Exercise on crystals of space group Pmm2: Poisson's ratio and transverse speed of sound

The table below lists the Poisson's ratio and transverse speed of sound of 10 crystals of space group Pmm2, all calculated with EAM in LAMMPS.

| crystal | Poisson's ratio | transverse speed of sound (km/s) |
|---|---|---|
| Co4Ni5Cu3 | 0.3097 | 2.871 |
| FeCoNi2 | 0.3246 | 2.713 |
| FeCo7 | 0.3499 | 2.634 |
| FeCoNi | 0.3478 | 2.467 |
| Co6NiPt | 0.3541 | 2.386 |
| Fe2NiPd | 0.3675 | 2.139 |
| Co3Ni2Pt3 | 0.3750 | 1.957 |
| Fe2NiPt | 0.3817 | 1.861 |
| Fe2Ni2AuPt3 | 0.3784 | 1.796 |
| CoAgAu2 | 0.3916 | 1.580 |

- The transverse speed of sound ranges from 1.580 km/s for CoAgAu2 to 2.871 km/s for Co4Ni5Cu3.
- In most cases, the crystal with the higher Poisson's ratio has the lower transverse speed of sound.
- FeCo7 and FeCoNi go against this. The Poisson's ratio is higher for FeCo7 (0.3499) than for FeCoNi (0.3478), whereas the transverse speed of sound of FeCo7, 2.634 km/s, is higher than that of FeCoNi, 2.467 km/s.
- If we take only the 7 crystals that contain cobalt, we find a mean transverse speed of sound of 2.373 km/s, compared with 1.932 km/s for all others.